# Results for crystals of three elements: band gap and mean nearest-neighbour distance

For 12 crystals of three elements, the table gives the band gap and mean nearest-neighbour distance as calculated with TPSS in VASP. The mean atomic mass requires no calculation of the crystal. It follows from the formula alone.

| crystal | structure | band gap (eV) | mean nearest-neighbour distance (Å) | mean atomic mass (u) |
|---|---|---|---|---|
| WMoO6 | P4/n | 0.5 | 1.8280 | 46.97 |
| Mg2TiO4 | spinel | 4.5 | 1.9226 | 22.92 |
| Ga5InN6 | Pm | 0.9 | 1.9700 | 45.62 |
| ScAlN2 | R-3m | 0.8 | 2.1239 | 24.99 |
| Sr2PdO3 | Immm | 0.3 | 2.1832 | 54.94 |
| Zn2CdS3 | P3m1 | 1.6 | 2.3742 | 56.56 |
| In2Ni3Se2 | R-3m | 0.0 | 2.4272 | 80.52 |
| Al2InNi3 | P-3m1 | 0.0 | 2.4753 | 57.48 |
| TiAlAg | P6_3/mmc | 0.0 | 2.6685 | 60.91 |
| Mg2PBr | P-6m2 | 1.0 | 2.6692 | 39.87 |
| Ni4CuSn5 | P4/m | 0.0 | 2.7088 | 89.19 |
| ZnPbTe2 | P-4m2 | 0.4 | 2.8082 | 131.94 |

Of the crystals in the table, ZnPbTe2 has the largest mean nearest-neighbour distance, 2.8082 Å, and WMoO6 the smallest mean nearest-neighbour distance, 1.8280 Å. As a tendency, the mean atomic mass is higher in those crystals whose mean nearest-neighbour distance is larger. Mg2PBr and Zn2CdS3 go against this tendency: Mg2PBr has the larger mean nearest-neighbour distance of the two (2.6692 Å against 2.3742 Å), yet its mean atomic mass, 39.87 u, is lower than that of Zn2CdS3, 56.56 u.